Calculations with VASP 6.6.1 at the PBE level furnish the minimum direct gap, volume per atom and formation energy of the 12 crystals of space group Cm collected in the following table. The mean atomic mass is not a result of the calculations but follows directly from the chemical formula.

| crystal | minimum direct gap (eV) | volume per atom (Å³) | formation energy (eV/atom) | mean atomic mass (u) |
|---|---|---|---|---|
| MgCdTe2 | 1.4 | 35.4 | −0.663 | 98 |
| Al2GaBP4 | 0.8 | 18.3 | −0.213 | 32 |
| AlGa4As4P | 0.7 | 23.1 | −0.385 | 64 |
| NaAgN2O4 | 1.8 | 15.2 | −0.529 | 28 |
| Zn2HgPbTe4 | 1.2 | 34.0 | −0.295 | 131 |
| Zr2HfGeO8 | 3.7 | 13.6 | −2.970 | 47 |
| Zn3Cd5Se8 | 0.6 | 27.3 | −0.640 | 87 |
| Al3BN4 | 3.8 | 9.5 | −1.146 | 18 |
| YSc2In3N6 | 1.5 | 12.8 | −0.733 | 51 |
| ZrSi3O8 | 4.3 | 10.7 | −2.614 | 25 |
| Al2Ga2InAs5 | 0.5 | 24.7 | −0.372 | 68 |
| Si4Sn | 0.5 | 23.1 | 0.093 | 46 |

A larger minimum direct gap tends to go with a lower formation energy in this table. Compare Zn2HgPbTe4 with Zn3Cd5Se8: the minimum direct gap is larger for Zn2HgPbTe4 (1.2 eV, against 0.6 eV), whereas the formation energy is higher (−0.295 eV/atom, against −0.640 eV/atom). The tendency is also broken by Al2GaBP4 and Al2Ga2InAs5. Of the two, Al2GaBP4 has the larger minimum direct gap, 0.8 eV as against 0.5 eV, while its formation energy (−0.213 eV/atom) is nonetheless higher than that of Al2Ga2InAs5 (−0.372 eV/atom). For the other crystals the mean minimum direct gap is 1.2 eV, while for the 3 that contain oxygen it is 3.3 eV.